# Calculated change in volume per atom and gap between filled and empty levels of point defects in crystals that contain molybdenum

For 10 point defects in crystals that contain molybdenum, the change in volume per atom and gap between filled and empty levels were calculated with PBE using Quantum ESPRESSO 7.5, and the results are given below.

| crystal | crystal structure | defect | change in volume (%) | gap between filled and empty levels (eV) |
|---|---|---|---|---|
| InMo3Se3 | P6_3/m | Sb-doped, cell of 28 atoms | 2.201 | 0.0 |
| Li6MoGeO8 | P2 | 12.5% F | 0.998 | 0.7 |
| Ca2WMoO8 | I-4 | Zn-doped, cell of 24 atoms | −1.915 | 3.2 |
| Li2HfMoO6 | R3 | W-doped, cell of 40 atoms | 0.076 | 2.5 |
| WMoPb2O8 | I-4 | In-doped, cell of 24 atoms | −1.821 | 0.2 |
| WMo2Si6 | C222 | 16.7% Al | 1.955 | 0.0 |
| W3MoO12 | Pmm2 | Nb-doped, cell of 32 atoms | 1.202 | 0.0 |
| Li2ZrMoO6 | R3 | Co-doped, cell of 40 atoms | −0.115 | 0.3 |
| WMoO6 | P4mm | 4.17% N | 0.079 | 0.0 |
| Li2TiMoO6 | R3 | 25% Zn | 0.511 | 0.0 |

Where the change in volume per atom is larger, the gap between filled and empty levels is mostly smaller. Compare Li6MoGeO8 with 12.5% F and In-doped WMoPb2O8: the change in volume per atom is 0.998 % for Li6MoGeO8 with 12.5% F and −1.821 % for In-doped WMoPb2O8, while the gap between filled and empty levels is 0.7 eV and 0.2 eV. So the crystal with the larger change in volume per atom here has the larger gap between filled and empty levels.